The table below lists change in volume per atom and distance to the site's neighbours for 9 point defects in crystals that contain nickel. All values were calculated with PET-OMat-S in UPET.

```
crystal    crystal structure                      defect  change in volume (%)  mean distance to neighbours (Å)
HfNiSn          half-Heusler  Al-doped, cell of 24 atoms                 -0.88                            2.589
GaNi6Si               P4/mmm                    4.17% Pt                  1.75                            2.547
Co8Ni3Ir3               P3m1                    4.17% Fe                  0.16                            2.540
Ti3Ni13                P-6m2                     11.1% V                 -0.41                            2.509
TiCoNiSi6               P3m1  Cu-doped, cell of 36 atoms                  0.73                            2.385
CoNiSi3Ge                R3m  Mn-doped, cell of 24 atoms                  0.47                            2.345
FeNi5O6                 C2/m  Cu-doped, cell of 24 atoms                  0.31                            2.135
Ni3TeO6                   R3  Ga-doped, cell of 40 atoms                  0.01                            2.053
LuNi2B2C              I4/mmm                      25% Fe                  0.30                            2.010
```

There is no clear link between change in volume per atom and distance to the site's neighbours among these crystals. The change in volume per atom ranges from -0.88 % for Al-doped HfNiSn to 1.75 % for GaNi6Si with 4.17% Pt.